## Point defects in crystals that contain sulfur compared by defect formation energy, maximum shift of a host atom and outward shift of the neighbours

Here are 9 point defects in crystals that contain sulfur. Their defect formation energy, maximum shift of a host atom and outward shift of the neighbours were calculated with PET-OMat-S in UPET 0.3.1.

| crystal | crystal structure | defect | defect formation energy (eV) | max. shift of a host atom (Å) | mean outward shift of neighbours (Å) |
|---|---|---|---|---|---|
| ScInCS | P3m1 | In vacancy, cell of 35 atoms | 3.59 | 1.05 | 1.02 |
| Sb4Se5S | – | S-on-Se antisite (site 1 of 3), sheet, cell of 20 atoms | 0.02 | 0.09 | -0.05 |
| Zn4TeSe2S | I-42m | Se-on-S antisite, cell of 32 atoms | 0.19 | 0.09 | 0.09 |
| Cd2SeS | P3m1 | Cd vacancy (next to 3 S and 1 Se), cell of 35 atoms | 3.29 | 0.19 | -0.10 |
| Zn2SeS | P3m1 | S vacancy (site 1 of 3), cell of 35 atoms | 3.56 | 0.75 | -0.05 |
| ZnS | R3m | Zn vacancy (site 5 of 5), cell of 29 atoms | 3.91 | 0.11 | -0.02 |
| Pb2SeS | R-3m | S-on-Se antisite, cell of 28 atoms | 0.05 | 0.05 | -0.05 |
| Ni3S4 | Fd-3m | S vacancy, cell of 27 atoms | 0.73 | 0.44 | 0.18 |
| Co3Sn2S2 | R-3m | Sn-on-Co antisite, cell of 28 atoms | 3.35 | 0.35 | 0.33 |

The defect formation energy ranges from 0.02 eV for the S-on-Se antisite in Sb4Se5S to 3.91 eV for the Zn vacancy in ZnS. A higher defect formation energy usually goes with a larger maximum shift of a host atom. The Zn vacancy in ZnS breaks the pattern relative to the S vacancy in Ni3S4, with a higher defect formation energy (3.91 eV vs 0.73 eV) but a smaller maximum shift of a host atom (0.11 Å vs 0.44 Å). Defect energies here are for neutral defects, with atoms exchanged with the pure elements.